**Maximum gap near the Fermi level, distance to the site's neighbours and change in volume per atom of point defects in crystals that contain carbon**

Below are 15 point defects in crystals that contain carbon. For each one the table gives the maximum gap near the Fermi level, distance to the site's neighbours and change in volume per atom, as calculated with HSE06 in the unnamed code.

| crystal | crystal structure | defect | max. gap near the Fermi level (eV) | mean distance to neighbours (Å) | change in volume (%) |
|---|---|---|---|---|---|
| CdCN2 | R-3m | Al-doped, cell of 32 atoms | 2.7 | 2.04 | -2.87 |
| Al4C3 | R-3m | Fe-doped, cell of 49 atoms | 1.4 | 1.92 | 0.16 |
| MgCN2 | P6_3/mmc | 12.5% B | 4.4 | 1.32 | 0.32 |
| Sc4C3 | I-43d | In-doped, cell of 28 atoms | 1.1 | 2.27 | 0.54 |
| Al6C3N2 | R-3m | Zn-doped, cell of 44 atoms | 0.8 | 2.09 | 0.56 |
| Hf2CN4 | P-3m1 | Sn-doped, cell of 28 atoms | 2.9 | 2.06 | 0.72 |
| CsCuC2 | P4_2/mmc | P-doped, cell of 32 atoms | 1.8 | 1.62 | 1.38 |
| SiC | R3m | 3.57% Sn | 2.6 | 2.07 | 1.71 |
| C | diamond | Co-doped, cell of 54 atoms | 3.1 | 1.73 | 2.55 |
| CuBC4N4 | P-43m | P-doped, cell of 40 atoms | 4.1 | 1.53 | 2.59 |
| AgCSN | Pnnm | 25% Se | 3.2 | 1.81 | 2.77 |
| CuCSN | R3m | 6.25% Cd | 1.6 | 2.34 | 3.45 |
| ZnCN2 | I-42d | Se-doped, cell of 32 atoms | 2.1 | 1.92 | 4.72 |
| Y2C3N6 | C2/m | Se-doped, cell of 33 atoms | 1.8 | 1.80 | 5.30 |
| Al4CO4 | Cmc2_1 | 12.5% Pb | 1.6 | 2.30 | 5.86 |

In most cases, the crystals with a larger maximum gap near the Fermi level show a smaller distance to the site's neighbours. Exceptions exist. Take Sn-doped Hf2CN4: its maximum gap near the Fermi level, 2.9 eV, is larger than that of P-doped CsCuC2, 1.8 eV. Yet its distance to the site's neighbours, 2.06 Å, is larger than that of P-doped CsCuC2, 1.62 Å.